**Point defects in crystals that contain carbon: density of states near the Fermi level, maximum shift of a host atom and outward shift of the neighbours**

The table lists density of states near the Fermi level, maximum shift of a host atom and outward shift of the neighbours for 8 point defects in crystals that contain carbon, calculated with PBEsol in the unnamed code.

```
crystal	crystal structure	defect	DOS within 0.4 eV of the Fermi level (states/eV per atom)	max. shift of a host atom (Å)	mean outward shift of neighbours (Å)
TiVRuC	P-3m1	Ti vacancy, cell of 31 atoms	0.7	0.12	0.0
Ti8C5	R-3m	C vacancy (site 1 of 3), cell of 25 atoms	0.6	0.06	0.1
Ta2WMoC4	Amm2	C vacancy (next to 1 Mo, 3 Ta and 2 W), cell of 23 atoms	0.5	0.04	0.0
WMo2C3	P-6m2	C vacancy (next to 6 Mo), cell of 23 atoms	0.4	0.02	0.0
WMoC2	Pmm2	W vacancy, cell of 31 atoms	0.3	0.11	0.1
HfNbCN	R3m	Hf-on-Nb antisite, cell of 28 atoms	0.3	0.04	0.0
Hf8C3N5	C2/m	C-on-N antisite (site 3 of 3), cell of 32 atoms	0.3	0.04	0.0
Si6GeC5	Cm	C-on-Si antisite (site 3 of 6), cell of 36 atoms	0.1	0.27	-0.3
```

In this table, maximum shift of a host atom and density of states near the Fermi level show no clear relation to each other. In maximum shift of a host atom, the table spans from the C vacancy in WMo2C3, at 0.02 Å, up to the C-on-Si antisite in Si6GeC5, at 0.27 Å.